### Calculated band gap and effective hole mass of crystals of space group P-6m2

Each row gives the band gap and effective hole mass of one of 6 crystals of space group P-6m2, as calculated with r2SCAN in the unnamed code. The geometries come from a prior relaxation with r2SCAN+rVV10.

```
crystal  band gap (eV)  hole mass (mₑ)
W3MoO8            0.41            0.50
ZnPbSe2           0.51            1.10
Ga2BrN            0.71            1.30
W3MoS8            0.95            0.71
ScPbPI2           1.05            1.09
W3MoSe8           1.06            0.90
```

Knowing the band gap of a crystal in this table says little about its effective hole mass.